Calculations with PBEsol in the unnamed plane-wave code give the density, volume per atom and net spin moment per atom of the 8 crystals of space group P-31m shown in the table. The mean atomic mass is not a result of the calculations. It follows directly from the chemical formula.

```
crystal   density (g/cm³)  mean atomic mass (u)  volume per atom (Å³)  net moment per atom (μB)
Mn2Ir7             19.986                 161.7                13.436                      0.31
Ni2Rh7             11.964                  93.1                12.919                      0.04
FeCo8Ni3            9.296                  58.6                10.470                      1.45
CaIr2O6             7.577                  57.8                12.674                      0.22
NiSb2O6             6.495                  44.2                11.311                      0.22
CaRh2O6             5.105                  38.0                12.356                      0.21
CoAs2O6             5.727                  33.9                 9.818                      0.33
CaCo2O6             4.217                  28.2                11.110                      0.44
```

At one end of the volume per atom range stands Mn2Ir7 with 13.436 Å³. At the other end stands CoAs2O6 with 9.818 Å³. The mean atomic mass and the volume per atom tend to rise together: where the mean atomic mass is higher, the volume per atom is usually larger too.

The trend does not hold for every pair. FeCo8Ni3 has the higher mean atomic mass (58.6 u against 38.0 u), yet its volume per atom is smaller than that of CaRh2O6 (10.470 Å³ against 12.356 Å³). Split the table into the 3 crystals that contain cobalt and the rest. The mean volume per atom is 10.466 Å³ for the first group and 12.539 Å³ for the second. The series CaCo2O6 11.110 Å³, CaRh2O6 12.356 Å³, CaIr2O6 12.674 Å³ varies only one element down a group of the periodic table. The volume per atom rises at every step. The mean atomic mass hardly separates FeCo8Ni3 (58.6 u) from CaIr2O6 (57.8 u). The volume per atom does: 10.470 Å³ against 12.674 Å³.